### Calculated mean nearest-neighbour distance and surface energy of films that contain tantalum

The following table collects mean nearest-neighbour distance and surface energy for 11 films that contain tantalum. These are calculated values, obtained with PET-OMAD-S using UPET 0.3.1.

| crystal | crystal structure | film | mean nearest-neighbour distance (Å) | surface energy (J/m²) |
|---|---|---|---|---|
| Ta2NbGe6(001) | C222 | 20.4 Å | 2.6395 | 1.751 |
| Ta3Ga2(100) | P4/mbm | 6.8 Å | 2.5984 | 2.777 |
| TaP(11-20) | WC type | 6.6 Å | 2.4693 | 2.568 |
| TaNbAsP(010) | Imm2 | 3.4 Å | 2.4351 | 2.093 |
| Ta6SiC5(100) | C2/m | 14.6 Å | 2.1660 | 3.526 |
| HfTaC2(110) | P4/mmm | 4.5 Å | 2.1628 | 1.839 |
| TiTaC2(11-20) | R-3m | 4.6 Å | 2.1249 | 3.987 |
| TaNbN2(100) | Imm2 | 8.7 Å | 2.1038 | 3.263 |
| TaN(10-10) | P-62m | 12.0 Å | 2.0692 | 2.490 |
| LiTaO3(11-20) | R3c | 10.3 Å | 1.8948 | 1.334 |
| TaBO4(110) | I4_1/amd | 6.6 Å | 1.5762 | 1.703 |

Among the crystals in the table, Ta2NbGe6(001) has the largest mean nearest-neighbour distance (2.6395 Å), and TaBO4(110) has the smallest mean nearest-neighbour distance (1.5762 Å). Knowing the surface energy of a crystal here tells us little about its mean nearest-neighbour distance.